Crystals of space group Amm2 and their computed volume per atom and density

This table covers 13 crystals of space group Amm2. The columns give volume per atom and density, calculated with PBE using VASP 6.6.1.

```
crystal       volume per atom (Å³)  density (g/cm³)
NbWSi2Ge2                     15.1            8.784
Ti3NiPd2Ge3                   15.3            7.657
Ta3Nb3Si4                     15.9            9.726
TaNbSi2                       16.1            8.522
ZrTaSi2                       16.9            8.052
Sc3CuAu2Si3                   17.0            7.364
Y2GaCd2As                     22.9            6.618
AlGa3As3P                     22.9            4.449
MnCu2SnSe4                    24.3            5.265
ZnCd3S4                       24.5            4.492
Sr2Zr2Se5O                    27.4            4.658
RbNa2S3                       27.7            2.276
Cs2AgAuI3Cl3                  39.1            4.494
```

The density ranges from 2.276 g/cm³ for RbNa2S3 to 9.726 g/cm³ for Ta3Nb3Si4. Where the density is higher, the volume per atom is usually smaller.

The tendency does not hold for Sr2Zr2Se5O and AlGa3As3P. Sr2Zr2Se5O has a higher density (4.658 g/cm³ vs. 4.449 g/cm³). Its volume per atom is nonetheless larger (27.4 Å³ vs. 22.9 Å³). Despite its larger volume per atom, Sr2Zr2Se5O has the higher density. Its mean atomic mass is 77 u, while that of AlGa3As3P is 61 u. The heavier atoms outweigh the extra volume. TaNbSi2 and Ti3NiPd2Ge3 are another exception. TaNbSi2 has the higher density, at 8.522 g/cm³ against 7.657 g/cm³. Yet its volume per atom is larger, at 16.1 Å³ against 15.3 Å³. TaNbSi2 takes up more room per atom than Ti3NiPd2Ge3. It is still denser. Its atoms weigh 83 u on average, compared with 70 u for Ti3NiPd2Ge3, and that explains the higher density. A similar density does not mean a similar volume per atom. AlGa3As3P and Cs2AgAuI3Cl3 have 4.449 g/cm³ and 4.494 g/cm³, but 22.9 Å³ and 39.1 Å³. Averaged over the 5 crystals that contain silicon, the density is 8.490 g/cm³. The remaining crystals give 4.989 g/cm³.